The data set covers 8 crystals that contain tellurium. Their Debye temperature and volume per atom are computed values, from r2SCAN+D4 calculations run in VASP.

```
crystal             elastic Debye temperature (K)  volume per atom (Å³)
Mg3CdTe3S (Pmm2)                            207.1                 30.51
BeTe (zinc blende)                          340.9                 22.42
MgHgTe2 (P3m1)                              154.4                 34.24
CdHg3Te3S (Pmm2)                            141.3                 32.53
MgCdHg2Te3S (Pm)                            157.0                 31.91
Mg4Te3Se (P3m1)                             206.8                 31.40
ZnTe (zinc blende)                          220.6                 28.19
MgTe (zinc blende)                          196.7                 33.34
```

Across the set, Debye temperature ranges from 141.3 K for CdHg3Te3S to 340.9 K for BeTe. Crystals with a higher Debye temperature generally have a smaller volume per atom, although the pattern is not without exceptions.

MgHgTe2 and CdHg3Te3S go against this tendency. The Debye temperature of MgHgTe2 is higher (154.4 K compared with 141.3 K), but its volume per atom, at 34.24 Å³, is larger than the 32.53 Å³ of CdHg3Te3S. The 3 crystals that contain mercury have a mean Debye temperature of 150.9 K. For the remaining entries the mean is 234.4 K.